### Crystals that contain sulfur and their calculated effective electron mass, density and volume per atom

The effective electron mass, density and volume per atom of 9 crystals that contain sulfur were calculated with r2SCAN, using VASP, and are collected in the table.

| crystal | electron mass (mₑ) | density (g/cm³) | volume per atom (Å³) |
|---|---|---|---|
| Hf2Sn2TeSe4S3 (P1) | 0.57 | 4.825 | 32.526 |
| Cs2AlGaS4 (C2) | 0.39 | 3.248 | 31.363 |
| In4TeS3 (P2_1) | 0.44 | 5.155 | 27.501 |
| Mg3Se2S (I-4m2) | 0.24 | 2.920 | 24.922 |
| RbLiSO (P3m1) | 0.96 | 2.557 | 22.802 |
| Zn3Cd2HgS6 (P3m1) | 0.16 | 5.006 | 22.497 |
| AlGaS3 (Cc) | 0.38 | 2.929 | 21.869 |
| Zn5Se2S3 (I-4m2) | 0.16 | 4.646 | 20.767 |
| CaAg2S2 (P-3m1) | 0.20 | 5.122 | 20.742 |

Although the volume per atom of RbLiSO (22.802 Å³) is close to that of Zn3Cd2HgS6 (22.497 Å³), the effective electron mass is 0.96 mₑ for RbLiSO and 0.16 mₑ for Zn3Cd2HgS6. For the majority of entries, a larger volume per atom is accompanied by a larger effective electron mass. Comparing Cs2AlGaS4 with RbLiSO gives a counterexample. The volume per atom of Cs2AlGaS4 (31.363 Å³) exceeds that of RbLiSO (22.802 Å³), while the effective electron mass of Cs2AlGaS4 (0.39 mₑ) is smaller than that of RbLiSO (0.96 mₑ).